# Calculated quasiparticle mass enhancement, maximum lasting d-shell moment and maximum instantaneous d-shell moment of crystals that contain silver

We calculated the quasiparticle mass enhancement, maximum lasting d-shell moment and maximum instantaneous d-shell moment of 13 crystals that contain silver with PBEsol+DMFT in w2dynamics 1.1.5 on the bands of Quantum ESPRESSO 7.5. The table collects the results. Structural relaxation was carried out beforehand with r2SCAN. The DMFT results are for the paramagnetic state at 600 K. The mean atomic mass follows from the formula and is not a calculated result.

```
crystal,mass enhancement,max. lasting moment of a d shell (μB),mean atomic mass (u),max. instantaneous moment of a d shell (μB)
AlNiAg3 (Cm),2.54,0.517,81.86,1.024
TiAg3 (P6_3/mmc),1.74,0.968,92.87,1.890
AlNi2AgTe4 (I-42m),1.55,0.245,95.33,1.032
AgRu (CsCl type),1.50,0.534,104.47,1.697
Ti3Ag (P6_3/mmc),1.36,0.384,62.87,1.720
In2NiAgAu (P3m1),1.27,0.116,118.63,0.977
Ni4AgSn2Sb (I4/mmm),1.24,0.063,87.73,0.942
NbAg (CsCl type),1.21,0.250,100.39,1.849
AgPtMo2 (Pmm2),1.11,0.133,123.71,1.780
Al2NiAg (Heusler),1.08,0.013,55.13,0.921
AgPd (P4/mmm),1.05,0.029,107.15,0.574
NbAl5AgW2 (Fmm2),1.04,0.143,78.15,1.744
AgPd2Sn (P4/mmm),1.01,0.011,109.86,0.644
```

The maximum instantaneous d-shell moment ranges from 0.574 μB for AgPd to 1.890 μB for TiAg3. Where the maximum instantaneous d-shell moment is larger, the maximum lasting d-shell moment is mostly larger as well. Compared with AlNiAg3, AgPtMo2 has the larger maximum instantaneous d-shell moment (1.780 μB against 1.024 μB), yet its maximum lasting d-shell moment is smaller, at 0.133 μB against 0.517 μB. NbAg and AgRu also run counter to the trend, with maximum instantaneous d-shell moment values of 1.849 μB and 1.697 μB but maximum lasting d-shell moment values of 0.250 μB and 0.534 μB, respectively, i.e., a larger maximum instantaneous d-shell moment but a smaller maximum lasting d-shell moment for NbAg. Averaged over the 5 crystals that contain nickel, the maximum instantaneous d-shell moment is 0.979 μB. The remaining crystals average 1.487 μB.

These results say nothing about whether each crystal can be made, and some of them have only been proposed on paper.